### Computed density of states near the Fermi level and maximum atomic spin moment, crystals that contain iron

This table collects density of states near the Fermi level and maximum atomic spin moment for 8 crystals that contain iron, all obtained from vdW-DF-C09 calculations in SIESTA.

```
crystal,structure,DOS within 0.2 eV of the Fermi level (states/eV per atom),max. spin moment of an atom (μB)
FeSnS3,R3m,0.848,1.30
Fe2Ni,antifluorite,1.122,2.79
Fe3Si,Cu3Au type,0.869,2.08
Fe3Ni3Sn2,P-6m2,0.871,2.26
SrFeO3,cubic perovskite,0.221,2.81
FeMoSbP,Pm,0.820,0.78
Fe2CoRh,P4/mmm,0.821,2.89
FeMoPbP,Pm,0.540,1.04
```

The maximum atomic spin moment does not follow the density of states near the Fermi level in any clear way here. With a density of states near the Fermi level of 0.820 states/eV per atom for FeMoSbP and 0.821 states/eV per atom for Fe2CoRh, the two are almost equal in density of states near the Fermi level. Their maximum atomic spin moment, at 0.78 μB and 2.89 μB, is not.